Below are the electron affinity, minimum direct gap and ionisation energy of 12 films with (001) faces. None of these values is measured: each was calculated with LDA, using VASP 6.6.1. The crystal structures had been relaxed with PBE before these calculations were carried out.

| crystal | crystal structure | film | electron affinity (eV) | minimum direct gap (eV) | ionisation energy (eV) |
|---|---|---|---|---|---|
| Sc4InN5(001) | I4/m | 4.5 Å | 2.898 | 1.4 | 4.266 |
| Ge(001) | diamond | 13.0 Å, H-capped | 4.329 | 0.5 | 4.790 |
| Sn(001) | diamond | 5.0 Å, H-capped | 4.107 | 1.5 | 5.605 |
| AgCl(001) | rock salt | 8.4 Å | 4.982 | 2.3 | 5.906 |
| Ca3Sn2Br10(001) | – | 11 Å, Sn at the surface | 3.639 | 2.9 | 6.440 |
| ZrHfO4(001) | P2_1/c | 10.8 Å | 3.450 | 3.4 | 6.857 |
| CsAlBr4(001) | Pnma | 10.3 Å | 3.098 | 4.1 | 7.153 |
| TiO2(001) | C2/m | 6.3 Å | 4.867 | 2.7 | 7.241 |
| Zr3HfO8(001) | Immm | 10.4 Å | 4.714 | 2.6 | 7.253 |
| HfO2(001) | Pbca | 5.1 Å | 4.637 | 3.0 | 7.638 |
| WPbO4(001) | I4_1/a | 12.3 Å | 4.440 | 3.3 | 7.667 |
| SiO2(001) | P4_12_12 | 7.1 Å | 4.962 | 3.4 | 8.386 |

On the whole, the ionisation energy is higher where the minimum direct gap is larger. Compare ZrHfO4(001) with Zr3HfO8(001): ZrHfO4(001) has the larger minimum direct gap (3.4 eV against 2.6 eV) but the lower ionisation energy (6.857 eV against 7.253 eV). A further exception is CsAlBr4(001) compared with HfO2(001): CsAlBr4(001) has the larger minimum direct gap (4.1 eV against 3.0 eV), yet its ionisation energy is lower (7.153 eV against 7.638 eV). The largest minimum direct gap here is that of CsAlBr4(001), 4.1 eV, and the smallest is found for Ge(001), 0.5 eV.